## Values of maximum gap near the Fermi level and maximum atomic spin moment for point defects in crystals that contain aluminium

Values of maximum gap near the Fermi level and maximum atomic spin moment are given for 8 point defects in crystals that contain aluminium. They were obtained from PBE+rVV10L calculations run in VASP. Structures: relaxed with PBEsol prior to these calculations.

| crystal | crystal structure | defect | max. gap near the Fermi level (eV) | max. spin moment of an atom (μB) |
|---|---|---|---|---|
| AlN | wurtzite | 6.25% Pb, +1% biaxial strain in the (0001) plane | 2.093 | 0.16 |
| AlBN2 | Pmc2_1 | 12.5% Hg | 3.258 | 0.20 |
| GaAl3N4 | P-43m | Ga vacancy, cell of 31 atoms | 2.589 | 0.42 |
| Al4Te2SeS | – | As-doped, sheet, cell of 32 atoms | 1.200 | 0.20 |
| Y2AlGaO6 | R3 | Hf-doped, cell of 40 atoms | 3.909 | 0.32 |
| InAlN2 | Cm | In vacancy, +1% biaxial strain in the (10-10) plane, cell of 31 atoms | 0.471 | 0.44 |
| Al3InO6 | R3 | Al vacancy (site 1 of 3), cell of 39 atoms | 3.392 | 0.34 |
| Sc2AlGaO6 | R3 | Sc vacancy (site 2 of 2), cell of 39 atoms | 4.307 | 0.34 |

- The maximum gap near the Fermi level is largest for the Sc vacancy in Sc2AlGaO6 and smallest for the In vacancy in InAlN2, at 4.307 eV and 0.471 eV respectively.
- No clear relation between maximum atomic spin moment and maximum gap near the Fermi level appears in this table.
- Averaged over the 3 crystals that contain oxygen, the maximum gap near the Fermi level is 3.869 eV. The average over the others is 1.922 eV.